Crystals of four elements: calculated density, mean nearest-neighbour distance and bulk modulus

The table below lists the density, mean nearest-neighbour distance and bulk modulus of 19 crystals of four elements, which I calculated with EAM in LAMMPS.

```
crystal	density (g/cm³)	mean nearest-neighbour distance (Å)	bulk modulus (GPa)
Fe4CoNiPt2 (Pmmm)	12.773	2.503	168.10
CoNiPdPt (Cmmm)	13.489	2.550	208.10
Fe7Co5NiPt (Amm2)	9.741	2.448	194.92
FeCoPdPt (Pmmm)	13.331	2.614	209.22
FeCoNiPt (P4/mmm)	12.897	2.484	177.73
FeCo2Ni2Pd3 (Pm)	9.953	2.569	164.94
Fe2Co3Ni3Pd (P31m)	9.043	2.503	156.58
Co2Ni2PdPt (P3m1)	11.999	2.523	173.82
Fe3Co3NiPd2 (P31m)	9.301	2.528	153.65
Fe2CoNi3Pt2 (Pmm2)	13.019	2.504	180.99
Fe2CoNi2Pt3 (Fmm2)	15.175	2.522	213.94
FeCoNiPd (P4mm)	9.562	2.474	167.42
FeNi2Pd2Pt (C2)	12.438	2.611	185.54
Fe2Ni3PdPt2 (Pmm2)	13.193	2.554	182.99
FeNiCu5Pt (Amm2)	11.145	2.518	137.49
CoNi2PdPt (Pc)	12.643	2.552	190.33
NiCu8Ag6Pt (Pm)	10.331	2.608	115.75
Co2Ni2PdPt3 (Pmm2)	15.030	2.568	217.14
Ti2TaAl11Ni2 (P4mm)	4.472	2.776	73.35
```

The lowest bulk modulus belonged to Ti2TaAl11Ni2 (73.35 GPa) and the highest bulk modulus to Co2Ni2PdPt3 (217.14 GPa). Crystals with a higher bulk modulus mostly had a higher density as well.

One exception was Fe7Co5NiPt: its bulk modulus was higher than that of Fe4CoNiPt2 (194.92 GPa against 168.10 GPa), yet its density was lower (9.741 g/cm³ against 12.773 g/cm³). The 14 crystals that contain cobalt had a mean bulk modulus of 184.06 GPa, against 139.02 GPa for the rest. These results said nothing about whether each crystal can actually be made. Some of them exist only on paper.